For 12 crystals that contain oxygen, we calculated mean nearest-neighbour distance, elastic constant C13 and bulk modulus with MACE-MPA-0+D3(BJ) in MACE. The results are in the table.

| crystal | mean nearest-neighbour distance (Å) | C13 (GPa) | bulk modulus (GPa) |
|---|---|---|---|
| Ce2SnO6 (P-3m1) | 2.26 | 158 | 184.16 |
| LuTaO4 (I-4m2) | 2.01 | 129 | 175.03 |
| BaCaSb4O12 (P-31m) | 2.07 | 48 | 97.18 |
| RbKSn2O3 (R-3m) | 2.36 | 6 | 25.06 |
| InAgO2 (R-3m) | 2.14 | 74 | 104.43 |
| LaMg2TaO6 (R-3) | 2.05 | 85 | 151.17 |
| Li2HfTeO6 (R3) | 1.96 | 92 | 127.78 |
| YNbSi2O8 (I-4m2) | 1.73 | 129 | 195.36 |
| Sr2Ca2As2O (I4/mmm) | 2.62 | 31 | 55.80 |
| AlNO4 (P3_121) | 1.45 | 55 | 87.44 |
| K3TaSb2O9 (P-3m1) | 2.16 | 93 | 158.02 |
| PaYO4 (I4_1/amd) | 2.31 | 110 | 204.40 |

- The elastic constant C13 and the bulk modulus mostly go together: a higher elastic constant C13 usually means a higher bulk modulus.
- Compare Ce2SnO6 and PaYO4. Ce2SnO6 has a higher elastic constant C13 (158 GPa, against 110 GPa for PaYO4), but a lower bulk modulus (184.16 GPa, against 204.40 GPa).
- In bulk modulus, RbKSn2O3 sits at the bottom with 25.06 GPa. PaYO4 sits at the top with 204.40 GPa.